The band gap and formation energy given here for 10 crystals of 5 elements are calculated values, obtained with PBEsol in GPAW. Unlike the other columns, the mean atomic mass is derived directly from the formula rather than calculated.

| crystal | mean atomic mass (u) | band gap (eV) | formation energy (eV/atom) |
|---|---|---|---|
| CoPt4Ru2Si2Ge2 (P3m1) | 113.0 | 0.00 | −0.26 |
| AlTlPt4P3I3 (P3m1) | 123.8 | 0.00 | −0.28 |
| Zn7CdTe4Se2S2 (Pm) | 81.4 | 0.38 | −0.51 |
| Zn4Be2TeSe3S2 (Cm) | 59.0 | 1.37 | −0.66 |
| ZrHfTiPdSi4 (Pm) | 67.0 | 0.00 | −0.69 |
| Ti3CoPt2Si2Ge (Amm2) | 80.2 | 0.00 | −0.89 |
| Mg4Si2GeSnN8 (P1) | 28.5 | 2.79 | −0.89 |
| NaSc2AgTe3Se (P4/mmm) | 85.3 | 0.00 | −0.90 |
| ZrHfGeSnO8 (I-4) | 49.1 | 3.46 | −2.63 |
| Ba2SrTiMoO8 (R3m) | 48.8 | 2.85 | −2.80 |

Crystals that contain platinum, 3 in number, average 0.00 eV in band gap, while the remaining crystals average 1.55 eV. A general tendency is observed for the mean atomic mass to fall as the band gap rises. The tendency is not followed by Zn7CdTe4Se2S2 and ZrHfTiPdSi4. Although the band gap of Zn7CdTe4Se2S2 is larger (0.38 eV against 0.00 eV), its mean atomic mass is higher than that of ZrHfTiPdSi4 (81.4 u against 67.0 u).

The band gaps given by PBEsol tend to be smaller than measured ones.